Minimum direct gap and electron affinity across films with (11-20) faces

This page collects the calculated minimum direct gap and electron affinity of 9 films with (11-20) faces, obtained with LDA in SIESTA. Structures come from an earlier relaxation with PBEsol.

| crystal | crystal structure | film | minimum direct gap (eV) | electron affinity (eV) |
|---|---|---|---|---|
| LiNbS3(11-20) | R-3 | 12.3 Å | 0.987 | 5.384 |
| GeSe(11-20) | R3m | 21.5 Å | 0.477 | 4.399 |
| CdHgTeS(11-20) | R3m | 6.6 Å | 1.220 | 4.346 |
| GaCuS2(11-20) | P3m1 | 7.5 Å | 1.181 | 4.306 |
| AlGa2N3(11-20) | P3m1 | 6.3 Å | 2.041 | 4.049 |
| MgAlGaO4(11-20) | R3m | 6.3 Å | 2.545 | 3.929 |
| Al2O3(11-20) | R3m | 7.6 Å | 3.292 | 3.879 |
| Pb5Te2S3(11-20) | R-3m | 4.3 Å | 1.435 | 3.418 |
| YAlO3(11-20) | R-3c | 5.3 Å | 4.070 | 2.554 |

At 4.070 eV, the minimum direct gap of YAlO3(11-20) is the largest in the table. At 0.477 eV, that of GeSe(11-20) is the smallest. A larger electron affinity tends to go with a smaller minimum direct gap. One exception is MgAlGaO4(11-20) compared with Pb5Te2S3(11-20): a larger electron affinity (3.929 eV against 3.418 eV), but a larger minimum direct gap (2.545 eV against 1.435 eV).